The table lists 18 cadmium-doped crystals that contain antimony with their distance to the site's neighbours and maximum gap near the Fermi level. All values were calculated with PBEsol in VASP.

```
crystal      crystal structure                                                                 defect  mean distance to neighbours (Å)  max. gap near the Fermi level (eV)
Na3Sb                 P6_3/mmc                                             Cd-doped, cell of 24 atoms                             3.21                                 0.2
ScBi2SbTe6                   –                                      Cd-doped, sheet, cell of 20 atoms                             3.07                                 1.0
BiSbTe3                      –                                      Cd-doped, sheet, cell of 20 atoms                             3.06                                 0.9
Bi2Sb2Te5Se                  –                                      Cd-doped, sheet, cell of 20 atoms                             3.05                                 0.8
InGeSbTe4                    –                                      Cd-doped, sheet, cell of 28 atoms                             3.01                                 0.3
BiSbTe2Se                    –                                      Cd-doped, sheet, cell of 20 atoms                             2.94                                 0.7
ScSb3Te2Se4                  –                                      Cd-doped, sheet, cell of 20 atoms                             2.94                                 1.0
SrMg2Sb2                 P-3m1                                             Cd-doped, cell of 30 atoms                             2.89                                 0.8
Al2GaInSb4                Amm2                                             Cd-doped, cell of 32 atoms                             2.79                                 0.3
AlSb                    Cmc2_1  Cd-doped, +0.5% biaxial strain in the (11-20) plane, cell of 32 atoms                             2.76                                 0.9
Al2GaIn2Sb5               Imm2                                             Cd-doped, cell of 30 atoms                             2.76                                 0.2
InAlSb2                    R3m     Cd-doped, −1% biaxial strain in the (0001) plane, cell of 28 atoms                             2.76                                 0.4
Al4GaSb5                  Imm2                                             Cd-doped, cell of 30 atoms                             2.75                                 0.8
Al2SbAs                  P-4m2                                             Cd-doped, cell of 32 atoms                             2.68                                 0.5
Al2Ga2SbAs3               Fmm2                                             Cd-doped, cell of 32 atoms                             2.62                                 0.5
Al4SbAs3                    Cm  Cd-doped, +1.2% biaxial strain in the (10-10) plane, cell of 32 atoms                             2.62                                 0.6
LiZn3SbO6                 R-3c                                             Cd-doped, cell of 44 atoms                             2.32                                 1.2
Ba2AlSbO6                Fm-3m                                             Cd-doped, cell of 40 atoms                             2.14                                 1.6
```

Knowing the maximum gap near the Fermi level of a crystal here does not help to guess its distance to the site's neighbours. 4 crystals in the table contain indium. Their mean maximum gap near the Fermi level is 0.3 eV. The rest average 0.8 eV.